## Computed band gap, formation energy and volume per atom for crystals of space group Fm-3m that contain platinum

For 8 crystals of space group Fm-3m that contain platinum I computed the band gap, formation energy and volume per atom with PBE. The calculations were carried out in GPAW, and the table summarizes the results.

```
crystal  band gap (eV)  formation energy (eV/atom)  volume per atom (Å³)
FeNi6Pt          0.000                     -0.0659                  11.7
Cu6AuPt          0.000                     -0.0971                  13.3
Li3Pt            0.000                     -0.4035                  14.2
LiPt7            0.000                     -0.2508                  15.1
Na2PtI6          0.236                     -0.6826                  39.3
K2PtI6           0.365                     -0.8842                  41.2
Rb2PtI6          0.469                     -0.9224                  42.8
Cs2PtI6          0.618                     -0.9701                  45.4
```

I find the highest formation energy for FeNi6Pt (-0.0659 eV/atom) and the lowest formation energy for Cs2PtI6 (-0.9701 eV/atom). Crystals with a larger volume per atom tend to have a lower formation energy, although the trend is not strict. An exception is LiPt7: its volume per atom of 15.1 Å³ is larger than that of Li3Pt (14.2 Å³), but its formation energy is higher, -0.2508 eV/atom compared with -0.4035 eV/atom. Of the crystals in the table, 4 contain iodine. Their formation energy averages -0.8648 eV/atom, against -0.2043 eV/atom for all others. The formation energy decreases steadily along the series Na2PtI6 -0.6826 eV/atom, K2PtI6 -0.8842 eV/atom, Rb2PtI6 -0.9224 eV/atom, Cs2PtI6 -0.9701 eV/atom, in which a single element moves down its group.